We calculated the distance to the site's neighbours and change in volume per atom of 10 point defects in crystals that contain selenium using PBEsol as implemented in VASP 6.6.1, and the results are collected in the following table.

```
crystal      crystal structure                                             defect  mean distance to neighbours (Å)  change in volume (%)
ZnCdTeSe                  Pmm2                                             25% In                             2.78                   2.1
VCu3Se4                  P-43m                         Zn-doped, cell of 32 atoms                             2.43                   1.4
SnSe                 rock salt                                           12.5% Bi                             2.99                   0.8
SnSb2Te2Se2               R-3m                         Bi-doped, cell of 28 atoms                             2.96                   0.7
Se                      P3_221  3.7% Sb, +1.6% biaxial strain in the (0001) plane                             2.67                   0.4
BeSe               zinc blende                         As-doped, cell of 54 atoms                             2.21                   0.0
Ge2SnTe2Se                P3m1                                            12.5% B                             2.98                  −0.5
Ca2TeSe                 P4/mmm                          S-doped, cell of 32 atoms                             2.97                  −0.6
FeSe2                     Pnnm                          S-doped, cell of 24 atoms                             2.33                  −1.1
Zn2Cd5Se6S                 R3m                                             20% Li                             2.57                  −2.4
```

The largest change in volume per atom in the table is found for ZnCdTeSe with 25% In, at 2.1 %, and the smallest for Zn2Cd5Se6S with 20% Li, at −2.4 %. Within this table, the distance to the site's neighbours and the change in volume per atom show no clear relation to each other.